For 7 crystals that contain copper, elastic constant C33, longitudinal speed of sound, elastic constant C12 and Debye temperature were computed using r2SCAN+rVV10 in the unnamed plane-wave code, and the results are collected below.

| crystal | structure | C33 (GPa) | longitudinal speed of sound (km/s) | C12 (GPa) | elastic Debye temperature (K) |
|---|---|---|---|---|---|
| Sr2CuTeO6 | I4/m | 165 | 5.9 | 90.4 | 439.0 |
| AlInCu2O4 | P-3m1 | 478 | 6.2 | 92.9 | 438.3 |
| ScAlCu2O4 | P-3m1 | 499 | 7.1 | 84.3 | 525.2 |
| InCuSe2 | I-42d | 83 | 4.1 | 55.7 | 230.1 |
| GaCuSe2 | P-4m2 | 100 | 4.5 | 36.4 | 283.3 |
| Cu3AgO2 | R-3m | 113 | 4.0 | 73.3 | 165.2 |
| AlGaCu2O4 | P-3m1 | 571 | 7.0 | 89.6 | 556.6 |

A higher Debye temperature tends to come with a higher elastic constant C33 in this set. Sr2CuTeO6 and AlInCu2O4 go against this: Sr2CuTeO6 has the higher Debye temperature (439.0 K against 438.3 K), yet its elastic constant C33 is lower, 165 GPa against 478 GPa. The elastic constant C33 ranges from 83 GPa for InCuSe2 to 571 GPa for AlGaCu2O4. Splitting the table, the 3 crystals that contain aluminium give a mean elastic constant C33 of 516 GPa, and the remaining ones 115 GPa. Compare Sr2CuTeO6 and AlInCu2O4. Their Debye temperatures almost match (439.0 K, 438.3 K), while their elastic constants C33 differ clearly (165 GPa, 478 GPa).